**Results for point defects in crystals that contain palladium, distance to the site's neighbours and density of states near the Fermi level**

Here are calculated values for 7 point defects in crystals that contain palladium, covering distance to the site's neighbours and density of states near the Fermi level, obtained with PBEsol using the unnamed plane-wave code.

| crystal | crystal structure | defect | mean distance to neighbours (Å) | DOS within 0.4 eV of the Fermi level (states/eV per atom) |
|---|---|---|---|---|
| V3Pd | Pm-3n | 16.7% Mo | 2.78 | 1.3 |
| Ti3Pd5 | P4/mmm | Hf-doped, cell of 32 atoms | 2.94 | 0.7 |
| ScInPdPt | F-43m | Ge-doped, cell of 32 atoms | 2.71 | 0.5 |
| NiPd2IrGe2 | P4/nmm | 12.5% In | 2.59 | 0.4 |
| PdGe | Pnma | 12.5% Si | 2.60 | 0.3 |
| PdPt3Si4 | Pm | Ni-doped, cell of 32 atoms | 2.59 | 0.3 |
| AlPd | P2_13 | Si-doped, cell of 32 atoms | 2.55 | 0.2 |

Crystals with a higher density of states near the Fermi level tend to have a larger distance to the site's neighbours as well, though the trend is not strict. One pair that goes against the trend is NiPd2IrGe2 with 12.5% In and PdGe with 12.5% Si. The density of states near the Fermi level is 0.4 states/eV per atom for NiPd2IrGe2 with 12.5% In and 0.3 states/eV per atom for PdGe with 12.5% Si, while the distance to the site's neighbours is 2.59 Å and 2.60 Å, so the distance to the site's neighbours of NiPd2IrGe2 with 12.5% In is smaller despite its higher density of states near the Fermi level. V3Pd with 16.7% Mo has the highest density of states near the Fermi level in the table at 1.3 states/eV per atom, while Si-doped AlPd has the lowest at 0.2 states/eV per atom.